# Computed mean nearest-neighbour distance, minimum direct gap, formation energy and density for crystals of three elements

The table holds 18 crystals of three elements. It lists their mean nearest-neighbour distance, minimum direct gap, formation energy and density. VASP 6.6.1 was used to compute these with r2SCAN.

\begin{tabular}{lrrrrr}
\hline
crystal & structure & mean nearest-neighbour distance (Å) & minimum direct gap (eV) & formation energy (eV/atom) & density (g/cm³) \\
\hline
InBiO3 & Cm & 2.095 & 3.47 & -1.5244 & 7.62 \\
GaAgO2 & I-42d & 1.983 & 0.49 & -1.3511 & 6.39 \\
ScAgSe2 & P2\_12\_12\_1 & 2.698 & 1.08 & -1.2690 & 5.77 \\
Zn3CdTe4 & P-43m & 2.679 & 1.54 & -0.5551 & 5.64 \\
BaSb2O6 & P-31m & 2.078 & 3.87 & -2.1474 & 5.56 \\
CaZn2N2 & P-3m1 & 2.170 & 1.13 & -0.5696 & 5.36 \\
Ga2B3As5 & R3m & 2.147 & 0.62 & -0.0300 & 5.28 \\
Na2Hf3Cl8 & R3m & 2.606 & 0.61 & -1.7436 & 4.83 \\
BaBe2P2 & I4/mmm & 2.459 & 0.59 & -0.8577 & 3.99 \\
BAsO4 & I-4 & 1.508 & 5.85 & -1.8499 & 3.61 \\
Ca2ZnN2 & I4/mmm & 2.059 & 1.31 & -0.8871 & 3.59 \\
BeWO4 & F-43m & 1.642 & 5.36 & -2.4911 & 3.55 \\
Al4As3P & Amm2 & 2.416 & 1.76 & -0.6560 & 3.39 \\
TiC3O8 & C2 & 1.414 & 2.96 & -1.4950 & 3.30 \\
Al3InP4 & I-42m & 2.389 & 2.04 & -0.6501 & 3.07 \\
CsRbH2 & P4/mmm & 3.108 & 2.49 & -0.2486 & 3.04 \\
CaCO3 & P321 & 1.506 & 5.92 & -2.4512 & 2.68 \\
TiSiO4 & Cmc2\_1 & 1.649 & 4.56 & -3.1262 & 1.89 \\
\hline
\end{tabular}

Of all crystals here, Ga2B3As5 has the highest formation energy. Its value is -0.0300 eV/atom. The lowest formation energy is that of TiSiO4, at -3.1262 eV/atom. Crystals with a higher formation energy mostly have a larger mean nearest-neighbour distance as well. This is a tendency, not a strict rule. An exception: Ga2B3As5 has a formation energy of -0.0300 eV/atom, above the -1.2690 eV/atom of ScAgSe2. Its mean nearest-neighbour distance, 2.147 Å, is smaller than the 2.698 Å of ScAgSe2. A similar formation energy does not mean a similar mean nearest-neighbour distance. InBiO3 and TiC3O8 show this. Their formation energies are -1.5244 eV/atom and -1.4950 eV/atom, their mean nearest-neighbour distances 2.095 Å and 1.414 Å.